# Data brief: mean nearest-neighbour distance, density of states near the Fermi level and work function of films with (001) faces that contain tellurium

Calculated values of mean nearest-neighbour distance, density of states near the Fermi level and work function are given for 8 films with (001) faces that contain tellurium. The calculations used PBEsol in VASP.

\begin{tabular}{lrrrrr}
\hline
crystal & crystal structure & film & mean nearest-neighbour distance (Å) & DOS within 0.2 eV of the Fermi level (states/eV per atom) & work function (eV) \\
\hline
Ni3TeS2(001) & – & 14 Å, Te at the surface & 2.30 & 0.7 & 4.1 \\
Ce2TeN(001) & – & 12 Å, N at the surface & 2.52 & 3.4 & 1.8 \\
TeSe(001) & P4/mmm & 9.4 Å & 2.79 & 0.6 & 4.4 \\
ZnSnTe2(001) & – & 13 Å, Zn at the surface & 2.79 & 0.4 & 4.9 \\
SbTe2I(001) & Pmma & 11.3 Å & 2.90 & 0.2 & 5.0 \\
Ce2PTe(001) & – & 12 Å, P at the surface & 2.93 & 3.6 & 3.0 \\
InTe(001) & rock salt & 12.3 Å & 3.02 & 0.4 & 4.4 \\
CeTe(001) & rock salt & 12.5 Å & 3.09 & 3.8 & 3.1 \\
\hline
\end{tabular}

On the whole, the density of states near the Fermi level falls as the work function rises. Compare CeTe(001) with Ce2TeN(001): the work function is 3.1 eV against 1.8 eV, so larger for CeTe(001), while the density of states near the Fermi level of CeTe(001) is higher, 3.8 states/eV per atom against 3.4 states/eV per atom. Of the entries, 3 contain cerium. Their mean density of states near the Fermi level is 3.6 states/eV per atom, compared with 0.5 states/eV per atom for the others.